**Density of states near the Fermi level and Fermi velocity for a set of crystals of two elements**

The table below gives the density of states near the Fermi level and Fermi velocity of 15 crystals of two elements, calculated with LDA (VWN) in FLEUR MaX-R8.1. The crystal structures had been relaxed beforehand with r2SCAN. The mean atomic mass in the table is not a result of the calculations. It follows directly from the formula.

| crystal | mean atomic mass (u) | DOS within 0.2 eV of the Fermi level (states/eV per atom) | mean Fermi velocity (×10⁵ m/s) |
|---|---|---|---|
| Ti3Rh (Cu3Au type) | 61.6 | 1.87 | 2.5 |
| TiAu (CsCl type) | 122.4 | 1.78 | 2.5 |
| Hf2Mo (I4/mmm) | 151.0 | 1.44 | 3.2 |
| PtRu (P4/mmm) | 148.1 | 1.38 | 4.7 |
| NiRu (P4/mmm) | 79.9 | 1.36 | 3.8 |
| TaRu3 (Cu3Au type) | 121.0 | 1.13 | 4.8 |
| TiAl (P4/mmm) | 37.4 | 0.94 | 3.6 |
| ReMo3 (P4/mmm) | 118.5 | 0.85 | 5.3 |
| Li2Sn (antifluorite) | 44.2 | 0.67 | 6.4 |
| NbS (I4_1md) | 62.5 | 0.58 | 4.5 |
| ZrSi (Cmmm) | 59.7 | 0.48 | 4.3 |
| Al2Ir (antifluorite) | 82.1 | 0.42 | 8.5 |
| InAg (C2/m) | 111.3 | 0.31 | 12.1 |
| Al2Au (antifluorite) | 83.6 | 0.31 | 10.9 |
| InAg3 (Cu3Au type) | 109.6 | 0.30 | 12.4 |

There is a general tendency for the Fermi velocity to be lower where the density of states near the Fermi level is higher. For PtRu and TiAl the tendency is reversed. The density of states near the Fermi level is 1.38 states/eV per atom for PtRu and 0.94 states/eV per atom for TiAl, while the Fermi velocity is 4.7 ×10⁵ m/s and 3.6 ×10⁵ m/s, so that the Fermi velocity of PtRu is higher despite its higher density of states near the Fermi level.